Listed here are 7 crystals that contain nitrogen together with their minimum direct gap, bulk modulus and formation energy, which were computed with PBE using the unnamed plane-wave code.

| crystal | structure | minimum direct gap (eV) | bulk modulus (GPa) | formation energy (eV/atom) |
|---|---|---|---|---|
| Ti2N2O | Cmc2_1 | 2.15 | 102 | -1.827 |
| Si2N2O | Cmc2_1 | 4.91 | 131 | -1.607 |
| Sc3Al2N5 | C2/m | 1.56 | 209 | -1.503 |
| Sc3GaN4 | P-43m | 1.94 | 143 | -1.248 |
| Sc2GaN3 | P3m1 | 2.06 | 138 | -1.209 |
| ScAl3Ga2N6 | C2/m | 2.98 | 224 | -0.857 |
| In3BN4 | Cmc2_1 | 0.26 | 145 | 0.127 |

There is a general tendency for the formation energy to be higher in crystals whose bulk modulus is higher. Sc3Al2N5 and Sc2GaN3 go against this: Sc3Al2N5 has the higher bulk modulus of the two (209 GPa against 138 GPa), yet its formation energy is lower (-1.503 eV/atom against -1.209 eV/atom).